## Crystals that contain gallium, with minimum optical phonon frequency and volume per atom

Listed: minimum optical phonon frequency and volume per atom of 10 crystals that contain gallium, computed with PBEsol in VASP 6.6.1.

| crystal | min. optical phonon at Γ (cm⁻¹) | volume per atom (Å³) |
|---|---|---|
| ZnAlGa (P4mm) | 22.06 | 16.913 |
| GaIn3As3P (R3m) | 37.28 | 26.171 |
| Ga2SbAs (P3m1) | 40.33 | 25.624 |
| Ga5As4P (R3m) | 44.05 | 22.137 |
| Sc3AlGaN5 (I4mm) | 89.43 | 10.413 |
| Ga4PN3 (Amm2) | 92.42 | 13.388 |
| AlGaNiPd (P4mm) | 106.19 | 12.985 |
| Sc4GaN5 (C2/m) | 116.57 | 10.881 |
| Sc2AlGaN4 (P4/mmm) | 118.01 | 10.206 |
| GaAl3N4 (Pm) | 171.46 | 10.688 |

- The minimum optical phonon frequency ranges from 22.06 cm⁻¹ for ZnAlGa to 171.46 cm⁻¹ for GaAl3N4.
- A tendency is seen: as the volume per atom rises, the minimum optical phonon frequency mostly falls.
- Against this trend, the minimum optical phonon frequency of Ga2SbAs (40.33 cm⁻¹) is higher than that of ZnAlGa (22.06 cm⁻¹), even though the volume per atom of Ga2SbAs (25.624 Å³) is larger than that of ZnAlGa (16.913 Å³).
- The tendency is also broken by AlGaNiPd and Sc3AlGaN5. The volume per atom of AlGaNiPd is larger than that of Sc3AlGaN5 (12.985 Å³ compared with 10.413 Å³), yet AlGaNiPd shows a higher minimum optical phonon frequency (106.19 cm⁻¹ compared with 89.43 cm⁻¹).
- Averaged over the 5 crystals that contain nitrogen, the minimum optical phonon frequency is 117.58 cm⁻¹. Over the remaining crystals it is 49.98 cm⁻¹.